## Calculated volume per atom, net spin moment per atom and formation energy for crystals of three elements

We ran PBE+U calculations in VASP 6.6.1 for 13 crystals of three elements. The table shows the resulting volume per atom, net spin moment per atom and formation energy.

```
crystal             volume per atom (Å³)  net moment per atom (μB)  formation energy (eV/atom)
Eu3In4Ir4 (I-43m)                  25.01                     1.949                       −0.34
Gd2Co3Sn5 (Ibam)                   20.68                     1.370                       −0.34
GdPtSi2 (Immm)                     18.45                     0.004                       −0.96
GdPd9P5 (P6_3/mmc)                 16.98                     0.486                       −0.49
Rb3V3O8 (P-3m1)                    16.71                     0.143                       −2.41
CoAg4O3 (Cc)                       15.05                     0.374                       −0.42
Sr4V2O7 (Cmce)                     15.01                     0.000                       −2.88
MnI2O7 (Cmcm)                      14.55                     0.300                       −1.05
NiAuF3 (R-3)                       14.13                     0.400                       −1.55
Gd3WC7 (Cmcm)                      12.64                     1.995                        0.42
V5Ag7O12 (C2)                      12.32                     0.333                       −1.34
ZnNiF5 (P2_1/c)                    12.23                     0.000                       −2.16
Cr2SnO6 (Aea2)                     10.09                     0.444                       −1.88
```

The formation energy ranges from −2.88 eV/atom for Sr4V2O7 to 0.42 eV/atom for Gd3WC7. Where the net spin moment per atom is larger, the formation energy is usually higher too.

The tendency does not hold for Cr2SnO6 compared with GdPtSi2. Cr2SnO6 has the larger net spin moment per atom, 0.444 μB against 0.004 μB. Its formation energy of −1.88 eV/atom is still lower than the −0.96 eV/atom of GdPtSi2. Another exception is NiAuF3 compared with MnI2O7. The larger net spin moment per atom belongs to NiAuF3, with 0.400 μB versus 0.300 μB for MnI2O7. The formation energy of NiAuF3 is still lower, at −1.55 eV/atom versus −1.05 eV/atom for MnI2O7. Among the entries, 3 contain vanadium. Their formation energy averages −2.21 eV/atom, while the other crystals average −0.88 eV/atom.